I ran optB86b-vdW calculations in VASP for 6 point defects in crystals that contain nitrogen, and the table below gives the maximum atomic spin moment and gap between filled and empty levels that came out of them. Before these calculations, the structures were relaxed with r2SCAN.

| crystal | crystal structure | defect | max. spin moment of an atom (μB) | gap between filled and empty levels (eV) |
|---|---|---|---|---|
| Si3Ge3N8 | P-6 | Ge vacancy, cell of 27 atoms | 0.577 | 0.000 |
| BN | wurtzite | N vacancy, cell of 47 atoms | 0.354 | 0.263 |
| Si3Sn3N8 | Pm | B-doped, cell of 28 atoms | 0.190 | 0.000 |
| Ga2B3N5 | Cm | N vacancy (site 2 of 5), cell of 29 atoms | 0.150 | 0.016 |
| MgCN2 | P6_3/mmc | Au-doped, cell of 72 atoms | 0.384 | 0.214 |
| GaN | wurtzite | Te-doped, cell of 36 atoms | 0.222 | 0.000 |

Of all the crystals in the table, the Ge vacancy in Si3Ge3N8 has the largest maximum atomic spin moment, at 0.577 μB, while the N vacancy in Ga2B3N5 has the smallest, at 0.150 μB. The gap between filled and empty levels and the maximum atomic spin moment do not seem to be connected in any obvious way here.